For 13 crystals of space group Pc we ran HSE06 calculations in VASP. The table shows the resulting band gaps. All structures used here were first relaxed with PBE. We list the mean atomic mass for reference. It is obtained from the formula alone.

```
crystal    band gap (eV)  mean atomic mass (u)
MgZnSi2N4          4.802                  25.2
Mg2SiGeN4          4.644                  25.7
Zn2SiGeN4          3.864                  35.9
ZrGeO4             5.205                  38.0
ZrTiS4             1.350                  44.6
Zn2GeSnN4          1.903                  47.3
HfTiO4             4.407                  48.4
CsRbCl8            3.949                  50.2
HfTiS4             1.369                  59.1
AlGaSbAs           0.880                  73.3
TaNbN2             0.954                  75.5
CsRbBr8            3.220                  85.8
HfTiSe4            0.983                  90.4
```

The band gap ranges from 0.880 eV for AlGaSbAs up to 5.205 eV for ZrGeO4. If you compare pairs of crystals, the one with the higher mean atomic mass mostly has the smaller band gap. The tendency does not hold for CsRbCl8 and ZrTiS4. The mean atomic mass of CsRbCl8 is 50.2 u and that of ZrTiS4 is 44.6 u, but the band gap of CsRbCl8 (3.949 eV) is larger than that of ZrTiS4 (1.350 eV). ZrGeO4 is also an exception when compared with Mg2SiGeN4. Its mean atomic mass is higher, 38.0 u compared with 25.7 u, while its band gap is larger, 5.205 eV compared with 4.644 eV. In the series HfTiO4 4.407 eV, HfTiS4 1.369 eV, HfTiSe4 0.983 eV, only one element changes, moving down a group, and the band gap decreases every time.